The table below lists density of states near the Fermi level and defect formation energy for 10 point defects in crystals that contain tellurium. All values were calculated with r2SCAN in GPAW.

| crystal | crystal structure | defect | DOS within 0.4 eV of the Fermi level (states/eV per atom) | defect formation energy (eV) |
|---|---|---|---|---|
| GaIn2Te3 | P-3m1 | H interstitial, cell of 25 atoms | 0.37 | 0.7 |
| PtBiTe | P2_13 | Te-on-Bi antisite, cell of 24 atoms | 0.46 | 0.3 |
| ReMoTe2S2 | Imm2 | Te vacancy (next to 1 Mo and 2 Re), cell of 23 atoms | 0.37 | 2.1 |
| GeSb2Te4 | R-3m | Ge vacancy, cell of 27 atoms | 0.41 | 0.5 |
| InTe | rock salt | In-on-Te antisite, cell of 32 atoms | 0.39 | -0.1 |
| TaReTe2S2 | Imm2 | S vacancy (next to 2 Re and 1 Ta), cell of 23 atoms | 0.50 | 3.9 |
| In2TeSe | R-3m | Se-on-Te antisite, cell of 28 atoms | 0.46 | -0.3 |
| Bi2TeO2 | I4/mmm | Te-on-Bi antisite, cell of 25 atoms | 0.12 | 2.0 |
| TaTeS | F-43m | Ta interstitial, cell of 25 atoms | 0.38 | -1.1 |
| In2GeTe4 | – | In vacancy, sheet, cell of 27 atoms | 0.37 | 2.4 |

I see no clear relation between defect formation energy and density of states near the Fermi level in this table. The S vacancy in TaReTe2S2 has the highest density of states near the Fermi level in the table, at 0.50 states/eV per atom. The Te-on-Bi antisite in Bi2TeO2 has the lowest, at 0.12 states/eV per atom.

The defects are neutral. Their energies are for atoms exchanged with the pure elements.